**Reading a table of crystals of four elements: longitudinal speed of sound, density, bulk modulus and volume per atom**

We begin with a table of 9 crystals of four elements, giving the longitudinal speed of sound, density, bulk modulus and volume per atom of each as calculated with SevenNet-0 in the program SevenNet 0.13.0.

| crystal | structure | longitudinal speed of sound (km/s) | density (g/cm³) | bulk modulus (GPa) | volume per atom (Å³) |
|---|---|---|---|---|---|
| Mg4ZnNi3O8 | P-6m2 | 6.279 | 4.23 | 118 | 11.46 |
| CaMgCdO3 | C2/m | 5.836 | 4.23 | 99 | 14.71 |
| Zr2TaRuO8 | Imm2 | 6.456 | 6.58 | 192 | 12.45 |
| YSc6GaN8 | P-1 | 8.244 | 4.76 | 195 | 11.77 |
| Li4Ag4SO3 | Imm2 | 3.684 | 4.62 | 49 | 16.16 |
| SrTi2PbO6 | Pmm2 | 4.282 | 5.75 | 55 | 14.04 |
| Cs2SnPbF6 | P4/mmm | 3.500 | 5.13 | 41 | 22.86 |
| ZrNbPb2O6 | P4/mmm | 5.454 | 7.99 | 160 | 14.44 |
| LuScSi2O7 | C2/m | 7.025 | 4.78 | 150 | 12.25 |

At one end of the range of bulk moduli stands YSc6GaN8, with 195 GPa. At the other end is Cs2SnPbF6, with 41 GPa. The bulk modulus and the longitudinal speed of sound broadly rise together: the crystals with a higher bulk modulus are, for the most part, those with a higher longitudinal speed of sound. Compare ZrNbPb2O6 with Mg4ZnNi3O8: ZrNbPb2O6 has the higher bulk modulus, 160 GPa as against 118 GPa, and yet its longitudinal speed of sound (5.454 km/s) is lower than that of Mg4ZnNi3O8 (6.279 km/s).